# Computed maximum zone-centre phonon frequency without LO shift, density and volume per atom for crystals of two elements

Here we have 12 crystals of two elements. For each one, the maximum zone-centre phonon frequency without LO shift, density and volume per atom were calculated with PBE+D3(BJ) in CP2K 2026.2.

\begin{tabular}{lrrr}
\hline
crystal & max. phonon at Γ, no LO shift (cm⁻¹) & density (g/cm³) & volume per atom (Å³) \\
\hline
BP (zinc blende) & 830 & 3.039 & 11.4 \\
CeO2 (fluorite) & 409 & 7.077 & 13.5 \\
LiCu2 (P6/mmm) & 364 & 6.129 & 12.1 \\
GaSe (P6\_3/mmc) & 331 & 4.975 & 24.8 \\
CdS (zinc blende) & 234 & 4.691 & 25.6 \\
ZnO (rock salt) & 227 & 6.764 & 10.0 \\
InAs (zinc blende) & 211 & 5.470 & 28.8 \\
InTe (C2/m) & 181 & 6.488 & 31.0 \\
AgSe (zinc blende) & 172 & 6.052 & 25.6 \\
CaPb3 (Cu3Au type) & 155 & 9.428 & 29.1 \\
CuSn4 (Ccce) & 153 & 7.437 & 24.0 \\
InPb2 (I4/mmm) & 83 & 9.807 & 29.9 \\
\hline
\end{tabular}

The volume per atom and the maximum zone-centre phonon frequency without LO shift tend to go opposite ways. A larger volume per atom usually comes with a lower maximum zone-centre phonon frequency without LO shift. There can be exceptions. Not every pair follows this. For InAs, the volume per atom is 28.8 Å³, above the 24.0 Å³ of CuSn4. But the maximum zone-centre phonon frequency without LO shift of InAs is 211 cm⁻¹, which is higher than the 153 cm⁻¹ of CuSn4. Likewise for CeO2 compared with ZnO. The larger volume per atom belongs to CeO2, with 13.5 Å³ against 10.0 Å³. Its maximum zone-centre phonon frequency without LO shift should then follow the tendency. Instead it is higher, with 409 cm⁻¹ against 227 cm⁻¹ for ZnO. BP has the highest maximum zone-centre phonon frequency without LO shift here, 830 cm⁻¹. InPb2 has the lowest, 83 cm⁻¹.